**Calculated surface energy and mean nearest-neighbour distance for films that contain lead**

Each row of the table is one of 13 films that contain lead, and the columns give the surface energy and mean nearest-neighbour distance. These numbers were not measured but calculated, with MACE-MPA-0 in MACE.

| crystal | crystal structure | film | surface energy (J/m²) | mean nearest-neighbour distance (Å) |
|---|---|---|---|---|
| PbTe(001) | rock salt | 9.8 Å | 0.187 | 3.199 |
| TlPbI3(110) | Cmcm | 8.7 Å | 0.102 | 3.151 |
| RbPb2AsBr2(11-20) | P-6m2 | 6.4 Å | 0.280 | 3.139 |
| CdPbTe2(10-10) | R-3m | 7.8 Å | 0.188 | 2.929 |
| Mg2Pb(111) | antifluorite | 12.0 Å | 0.420 | 2.929 |
| SnPb2Se3(11-20) | P-3m1 | 6.4 Å | 0.391 | 2.888 |
| PdPb2(101) | I4/mcm | 6.8 Å | 0.513 | 2.850 |
| SnPbTeSe(11-20) | R3m | 4.5 Å | 0.137 | 2.844 |
| SnPb4TeSe4(010) | R3m | 6.5 Å | 0.357 | 2.841 |
| Cd4PbS5(010) | C2/m | 3.9 Å | 0.228 | 2.530 |
| Si3Ge3PbC(010) | Cm | 3.8 Å | 0.692 | 2.235 |
| PbO2(001) | rutile | 5.1 Å | 1.237 | 2.070 |
| CaPbB4C4(100) | I422 | 8.1 Å | 2.174 | 1.744 |

As a rule, crystals with a larger mean nearest-neighbour distance have a lower surface energy, though the rule does not hold in every case. We can see an exception when we compare RbPb2AsBr2(11-20) with SnPbTeSe(11-20). RbPb2AsBr2(11-20) has the larger mean nearest-neighbour distance (3.139 Å against 2.844 Å), and yet its surface energy of 0.280 J/m² is higher than the 0.137 J/m² of SnPbTeSe(11-20). Let us look at one more case that does not follow the pattern. For Mg2Pb(111) the mean nearest-neighbour distance is 2.929 Å and for Cd4PbS5(010) it is 2.530 Å, so Mg2Pb(111) has the larger mean nearest-neighbour distance. Even so, its surface energy of 0.420 J/m² is higher than the value of 0.228 J/m² for Cd4PbS5(010). Of all the crystals in the table, PbTe(001) has the largest mean nearest-neighbour distance, at 3.199 Å, and CaPbB4C4(100) has the smallest mean nearest-neighbour distance, at 1.744 Å.